**Table of mean nearest-neighbour distance and energy above the bulk for single layers**

Below you'll find 8 single layers with their mean nearest-neighbour distance and energy above the bulk. These are calculated values. The method was SevenNet-l3i5+D3(BJ), run in SevenNet 0.13.0.

```
crystal   mean nearest-neighbour distance (Å)  energy above the bulk (J/m²)
Sb2Te2O                                  2.51                          0.47
GaSe                                     2.46                          0.31
Mo4Se7S                                  2.50                          0.54
ZrHfSe3S                                 2.61                          0.41
WMoTeSe3                                 2.57                          0.57
AgSO3F                                   1.62                          0.31
GaS                                      2.34                          0.29
GaTe                                     2.56                          0.32
```

The highest energy above the bulk belongs to WMoTeSe3, with 0.57 J/m². The lowest belongs to GaS, with 0.29 J/m². Crystals with a higher energy above the bulk mostly have a larger mean nearest-neighbour distance as well. It is a tendency, not a strict rule. Mo4Se7S and ZrHfSe3S go against this. Mo4Se7S has the higher energy above the bulk, 0.54 J/m² against 0.41 J/m². Yet its mean nearest-neighbour distance is smaller, 2.50 Å against 2.61 Å.